For 14 point defects in crystals that contain oxygen, the maximum gap near the Fermi level and maximum atomic spin moment were determined by calculation. The method was HSE06 and the code was the unnamed code. The crystal structures had previously been relaxed with r2SCAN.

```
crystal     crystal structure                                      defect  max. gap near the Fermi level (eV)  max. spin moment of an atom (μB)
NiMoO4                   P2/c                  Fe-doped, cell of 24 atoms                                1.21                             3.513
BiFeO3                    R3c                  Hf-doped, cell of 30 atoms                                1.49                             4.102
SiO2                 P4_12_12                                    6.25% Fe                                2.26                             3.246
MgZn5O6                    Cm  Zn vacancy (site 2 of 5), cell of 35 atoms                                2.30                             0.504
TaNbAl2O8                Pnc2  Al vacancy (site 2 of 2), cell of 47 atoms                                2.34                             0.733
Mg2SiO4                Cmc2_1                  Sb-doped, cell of 42 atoms                                2.69                             0.155
Lu2TaNbO8                  P2                  Br-doped, cell of 24 atoms                                3.22                             0.400
Y2Ti2O7                 Fd-3m           Li interstitial, cell of 45 atoms                                3.35                             0.197
Na3LiAl4O8                 C2  Al vacancy (site 1 of 3), cell of 31 atoms                                3.35                             0.638
Ba3V2O8                  R-3m                  Hf-doped, cell of 26 atoms                                3.61                             0.432
Sc2AlInO6                  R3                  Cd-doped, cell of 40 atoms                                4.42                             0.142
HfO2                   P2_1/c                                    12.5% Cd                                4.43                             0.591
ZnSiO3                    R-3                   B-doped, cell of 40 atoms                                4.74                             0.232
YTaO4                    C2/c                  Sr-doped, cell of 24 atoms                                5.17                             0.349
```

In broad terms, the maximum atomic spin moment tends to be smaller where the maximum gap near the Fermi level is larger. HfO2 with 12.5% Cd and Sb-doped Mg2SiO4 run counter to this tendency. The maximum gap near the Fermi level of HfO2 with 12.5% Cd (4.43 eV) exceeds that of Sb-doped Mg2SiO4 (2.69 eV), whereas the maximum atomic spin moment of HfO2 with 12.5% Cd (0.591 μB) is larger than that of Sb-doped Mg2SiO4 (0.155 μB). Comparing SiO2 with 6.25% Fe with the Zn vacancy in MgZn5O6, the maximum gap near the Fermi level is almost unchanged (2.26 eV and 2.30 eV), yet the maximum atomic spin moment separates them clearly, with 3.246 μB and 0.504 μB.